# Net spin moment per atom and formation energy in a set of crystals of space group Amm2 that contain fluorine

This table collects calculated net spin moment per atom and formation energy for 7 crystals of space group Amm2 that contain fluorine, obtained with PBE+U in VASP 6.6.1.

<table>
<tr><th>crystal</th><th>net moment per atom (μB)</th><th>formation energy (eV/atom)</th></tr>
<tr><td>V7FeO12F4</td><td>0.62</td><td>-2.56</td></tr>
<tr><td>Ni6OF11</td><td>0.06</td><td>-2.19</td></tr>
<tr><td>V5MnO9F3</td><td>0.61</td><td>-2.59</td></tr>
<tr><td>K4FeCu3F12</td><td>0.20</td><td>-2.50</td></tr>
<tr><td>V3CrO6F2</td><td>0.58</td><td>-2.62</td></tr>
<tr><td>Rb4CoCu3F12</td><td>0.10</td><td>-2.42</td></tr>
<tr><td>KCoF4</td><td>0.22</td><td>-2.52</td></tr>
</table>

Crystals with a larger net spin moment per atom mostly have a lower formation energy. V7FeO12F4 and V3CrO6F2 break the pattern. The net spin moment per atom is 0.62 μB for V7FeO12F4 and 0.58 μB for V3CrO6F2, yet the formation energy of V7FeO12F4, -2.56 eV/atom, is higher than the -2.62 eV/atom of V3CrO6F2. Among these crystals, the net spin moment per atom is largest for V7FeO12F4 (0.62 μB) and smallest for Ni6OF11 (0.06 μB).